Calculations with PBE in VASP give the distance to the site's neighbours and change in volume per atom of the 8 point defects in crystals that contain tin listed in the table below.

```
crystal	crystal structure	defect	mean distance to neighbours (Å)	change in volume (%)
V6SnSb	Pm-3	Ge-doped, cell of 32 atoms	2.6862	-1.416
SiGe4Sn3	P-43m	6.25% P	2.5939	0.103
SiSn	Pmma	6.25% Ga	2.5655	0.189
Si2Sn	Cm	4.17% P	2.4816	-0.050
Si7Sn	R3m	3.57% Co, +1% biaxial strain in the (0001) plane	2.2605	-0.956
ZnSnO3	R3c	Bi-doped, cell of 40 atoms	2.2363	1.968
Ba2TiSnO6	Fm-3m	Sb-doped, cell of 40 atoms	2.1283	0.842
Cu4SnN4	P-43m	12.5% C	2.0598	0.234
```

On the whole, the change in volume per atom is smaller where the distance to the site's neighbours is larger. This is a tendency, not a strict law. One departure from the rule is found in SiGe4Sn3 with 6.25% P, whose distance to the site's neighbours of 2.5939 Å is larger than the 2.2605 Å of Si7Sn with 3.57% Co, while its change in volume per atom of 0.103 % is larger than the −0.956 % of Si7Sn with 3.57% Co.